Computed mean nearest-neighbour distance, entropy at 298 K and elastic constant C12 of crystals with the half-Heusler structure

Each row holds one of 12 crystals with the half-Heusler structure. The columns give mean nearest-neighbour distance, entropy at 298 K and elastic constant C12. The values come from calculations with PET-OMAD-S in UPET 0.3.1.

| crystal | mean nearest-neighbour distance (Å) | entropy at 298 K (J/(K·mol of atoms)) | C12 (GPa) |
|---|---|---|---|
| LuPtSb | 2.7972 | 40.98 | 68.40 |
| MgZnSn | 2.7462 | 37.35 | 43.02 |
| ScAuGe | 2.6835 | 35.57 | 94.16 |
| MgCuSn | 2.6629 | 34.88 | 44.28 |
| NbRuSb | 2.6510 | 31.76 | 125.14 |
| TiRhSb | 2.6266 | 31.29 | 103.72 |
| LiZnAs | 2.5456 | 30.06 | 34.75 |
| ZrPdSi | 2.6114 | 28.83 | 111.19 |
| VRuSi | 2.4471 | 27.41 | 181.32 |
| LiGaSi | 2.5324 | 25.33 | 37.81 |
| LiZnP | 2.4556 | 24.58 | 36.97 |
| LiZnN | 2.1019 | 18.01 | 41.99 |

The entropy at 298 K and the mean nearest-neighbour distance tend to rise together in this table. Compare LiZnAs with ZrPdSi. The entropy at 298 K of LiZnAs is higher: 30.06 J/(K·mol of atoms) against 28.83 J/(K·mol of atoms). The mean nearest-neighbour distance of LiZnAs is smaller: 2.5456 Å against 2.6114 Å.